### Computed values for crystals of space group P3m1 that contain bismuth: Poisson's ratio and elastic constant C12

The table summarizes PET-OMAD-S results from UPET 0.3.1 for the Poisson's ratio and elastic constant C12 of 12 crystals of space group P3m1 that contain bismuth.

| crystal | Poisson's ratio | C12 (GPa) |
|---|---|---|
| InCuAu2Bi | 0.4458 | 92.3 |
| CuAgPdBi | 0.4263 | 81.2 |
| CuAuSnBi | 0.3636 | 66.8 |
| Bi8Se3S | 0.3613 | 33.7 |
| Cu3Au3Sn5Bi | 0.3526 | 71.4 |
| Al2InBiAs2 | 0.3324 | 39.5 |
| Ga2InBi2Sb | 0.3077 | 28.5 |
| AlGa5Bi6 | 0.3007 | 30.4 |
| BeGeBi2 | 0.2974 | 34.1 |
| Al2GaBiAs2 | 0.2914 | 36.9 |
| Ca2Mg4Bi3P | 0.2410 | 28.0 |
| Ca2Mg4Bi3Sb | 0.2303 | 25.6 |

The elastic constant C12 spans from 25.6 GPa for Ca2Mg4Bi3Sb up to 92.3 GPa for InCuAu2Bi. The Poisson's ratio and the elastic constant C12 tend to rise together, with a higher Poisson's ratio generally accompanied by a higher elastic constant C12. Ga2InBi2Sb does not fit this tendency: its Poisson's ratio is higher than that of Al2GaBiAs2 (0.3077 against 0.2914), yet its elastic constant C12 is lower (28.5 GPa against 36.9 GPa). The Poisson's ratio of CuAuSnBi, 0.3636, is close to that of Bi8Se3S, 0.3613. Their elastic constant C12 values, however, are clearly apart (66.8 GPa for CuAuSnBi and 33.7 GPa for Bi8Se3S).